### Density, minimum optical phonon frequency and minimum direct gap, computed for crystals of space group P4/mmm

This table lists density, minimum optical phonon frequency and minimum direct gap for 6 crystals of space group P4/mmm, all calculated with r2SCAN+D3(BJ) in the unnamed plane-wave code.

```
crystal    density (g/cm³)  min. optical phonon at Γ (cm⁻¹)  minimum direct gap (eV)
Ca2ScTaO6            5.239                           -131.7                     2.45
BaYSe2F              4.989                             46.2                     2.22
Ca2TaTlO6            6.681                           -215.8                     3.01
SrZrTeO2             5.337                           -171.4                     2.32
Ca2LuTaO6            6.476                           -207.1                     0.93
Ca2TaAlO6            5.574                            -83.0                     2.74
```

The highest density in the table belongs to Ca2TaTlO6, at 6.681 g/cm³, and the lowest to BaYSe2F, at 4.989 g/cm³. Minimum optical phonon frequency and density mostly pull in opposite directions in this table. Ca2TaAlO6 and Ca2ScTaO6 don't follow the trend. The minimum optical phonon frequency of Ca2TaAlO6 is -83.0 cm⁻¹, that of Ca2ScTaO6 -131.7 cm⁻¹, yet Ca2TaAlO6 has the higher density: 5.574 g/cm³ against 5.239 g/cm³.

In this table, a negative phonon frequency is how an imaginary frequency gets written down. If you see one, the structure isn't stable in this form.